## Table of computed minimum optical phonon frequency, Young's modulus, mean nearest-neighbour distance and Poisson's ratio for crystals of space group P2/m

For 14 crystals of space group P2/m, the minimum optical phonon frequency, Young's modulus, mean nearest-neighbour distance and Poisson's ratio given here were obtained from calculations with EAM, performed in LAMMPS 22 Jul 2025.

| crystal | min. optical phonon at Γ (cm⁻¹) | Young's modulus (GPa) | mean nearest-neighbour distance (Å) | Poisson's ratio |
|---|---|---|---|---|
| TiMo3 | 139.36 | 253.30 | 2.71 | 0.2941 |
| FeCo2Ni | 112.70 | 157.27 | 2.50 | 0.3403 |
| ZrW2Mo | 106.25 | 275.29 | 2.75 | 0.3012 |
| TaW7 | 86.22 | 372.90 | 2.74 | 0.2889 |
| FeCo2Pd | 85.32 | 144.55 | 2.59 | 0.3547 |
| AlW7 | 84.40 | 316.76 | 2.72 | 0.2860 |
| Co3Cu5 | 84.14 | 153.28 | 2.52 | 0.3075 |
| FeCo2Pt | 83.29 | 133.97 | 2.55 | 0.3778 |
| Co2AgPd | 76.65 | 154.72 | 2.68 | 0.3550 |
| Ni2PdPt | 72.73 | 155.94 | 2.60 | 0.3683 |
| FeNiPt2 | 64.77 | 151.48 | 2.60 | 0.3789 |
| Co2CuAg3 | 59.01 | 69.53 | 2.64 | 0.4138 |
| Ta7W | 58.95 | 201.82 | 2.82 | 0.3363 |
| CoNi2Pt3 | 55.60 | 163.75 | 2.59 | 0.3761 |

- As a rule, though with some deviations, the crystals whose Young's modulus is higher are those whose Poisson's ratio is lower.
- CoNi2Pt3 and Co3Cu5 do not follow the tendency. The Young's modulus is 163.75 GPa for CoNi2Pt3 and 153.28 GPa for Co3Cu5, so higher for CoNi2Pt3, while the Poisson's ratio of CoNi2Pt3 (0.3761) is higher than that of Co3Cu5 (0.3075).
- Another exception concerns Ni2PdPt, whose Young's modulus of 155.94 GPa is higher than the 144.55 GPa of FeCo2Pd, while its Poisson's ratio of 0.3683 is nonetheless higher than the 0.3547 of FeCo2Pd.
- The series FeCo2Ni 0.3403, FeCo2Pd 0.3547, FeCo2Pt 0.3778, in which one element is exchanged for heavier members of its group, shows a Poisson's ratio that increases at each step.